Substitution energy, density of states near the Fermi level and distance to the site's neighbours for a set of point defects in crystals that contain phosphorus

The table lists substitution energy, density of states near the Fermi level and distance to the site's neighbours for 8 point defects in crystals that contain phosphorus. All values were obtained from PBEsol calculations in VASP.

| crystal | crystal structure | defect | substitution energy (eV) | DOS within 0.4 eV of the Fermi level (states/eV per atom) | mean distance to neighbours (Å) |
|---|---|---|---|---|---|
| Al2In4PN5 | Cm | Ga-doped, cell of 24 atoms | 1.375 | 0.06 | 2.017 |
| B3PN2 | P3m1 | Si-doped, cell of 24 atoms | 1.140 | 0.09 | 1.915 |
| SiP2 | Pa-3 | Ge-doped, cell of 24 atoms | 0.772 | 0.15 | 2.474 |
| InB2As2P | P3m1 | C-doped, cell of 24 atoms | 2.698 | 0.18 | 2.139 |
| Y2PN | R-3m | Ba-doped, cell of 28 atoms | 3.425 | 0.20 | 2.848 |
| SnP | rock salt | Zn-doped, cell of 32 atoms | 0.348 | 0.30 | 2.665 |
| TiCrP | P-62m | Mn-doped, cell of 27 atoms | -0.397 | 0.54 | 2.607 |
| BaFe2AsP | I4mm | Sr-doped, cell of 25 atoms | 0.206 | 0.70 | 3.576 |

The highest density of states near the Fermi level in the table belongs to Sr-doped BaFe2AsP (0.70 states/eV per atom), the lowest to Ga-doped Al2In4PN5 (0.06 states/eV per atom). The data show a tendency for distance to the site's neighbours to be larger where density of states near the Fermi level is higher. An exception is Mn-doped TiCrP, whose density of states near the Fermi level of 0.54 states/eV per atom exceeds that of Ba-doped Y2PN (0.20 states/eV per atom), yet whose distance to the site's neighbours (2.607 Å) is smaller than that of Ba-doped Y2PN (2.848 Å). A mean density of states near the Fermi level of 0.12 states/eV per atom is found for the 3 crystals that contain nitrogen. The remaining crystals average 0.37 states/eV per atom.

Here the defects carry no charge, and their energies assume atoms are exchanged with the pure elements.